Here we collect 9 crystals of space group Imm2. For each one the table gives the effective hole mass and mean nearest-neighbour distance, calculated with PBEsol using ABINIT 10.8.3.

```
crystal     hole mass (mₑ)  mean nearest-neighbour distance (Å)
AlGaInAs3              0.1                                2.491
Ga5SbAs2P2             0.1                                2.435
Al3In2As5              0.4                                2.486
Sc3AlInN5              0.5                                2.161
TiSnPb2O6              0.6                                2.049
SiGe2SnO8              1.3                                1.847
SiGeSn2O8              1.4                                1.860
ZrHfTi2O8              2.2                                1.965
SiSnC2O8               2.5                                1.425
```

The 5 crystals that contain oxygen have a mean effective hole mass of 1.6 mₑ. For the others the mean is 0.3 mₑ. Crystals with a larger mean nearest-neighbour distance tend to have a smaller effective hole mass, though not in every case. The tendency does not hold for ZrHfTi2O8 and SiGe2SnO8. The mean nearest-neighbour distance of ZrHfTi2O8 is 1.965 Å and that of SiGe2SnO8 is 1.847 Å, but the effective hole mass of ZrHfTi2O8 (2.2 mₑ) is larger than that of SiGe2SnO8 (1.3 mₑ).